Using PBE in Quantum ESPRESSO 7.5, we calculated the distance to the site's neighbours and change in volume per atom of 17 point defects in crystals that contain sodium, and the results are listed below.

```
crystal       crystal structure                                                                 defect  mean distance to neighbours (Å)  change in volume (%)
NaCoO2                 P6_3/mmc                                                                 25% Pb                             2.80                   9.6
NaLi4Ag3S4                P-43m                                                               12.5% Pb                             2.85                   7.5
Na2IrO3                    C2/m                                                                 25% Bi                             2.27                   5.1
Na5C3N6                   Im-3m                                              P-doped, cell of 28 atoms                             1.51                   4.1
Na4Br3Cl                  Pm-3m                                                               16.7% Te                             3.10                   3.8
NaLi2AgS2                 P-4m2                                             Cd-doped, cell of 24 atoms                             2.79                   3.8
NaLiSi2Ge2N6                 Cm                                                                8.33% C                             1.87                   1.3
NaCuO2                     C2/m                                                                16.7% F                             2.04                   1.3
Na4BrCl3                   Immm                     6.25% Mg, −0.75% biaxial strain in the (100) plane                             2.69                   0.9
NaLiHg                    P-6m2                                             In-doped, cell of 36 atoms                             3.00                   0.8
NaScAg2As2                P-62m                                             Ca-doped, cell of 36 atoms                             3.28                   0.8
Na2Pt                      Cmcm  Co-doped, +1.5% biaxial strain in the (10-10) plane, cell of 24 atoms                             3.23                   0.6
Na2HgO2                  I4/mmm                                             Cd-doped, cell of 25 atoms                             2.36                   0.4
KNaLi2Se2                  P4mm                         12.5% P, +1% biaxial strain in the (001) plane                             2.63                   0.1
NaLiPt4                   F-43m                                             Mg-doped, cell of 24 atoms                             3.13                  -0.5
NaLiTa2O6                    R3                                             Mg-doped, cell of 40 atoms                             2.20                  -1.4
NaV2O4                     P2/m                                             Li-doped, cell of 28 atoms                             2.39                  -1.4
```

There is no obvious link between change in volume per atom and distance to the site's neighbours among these crystals.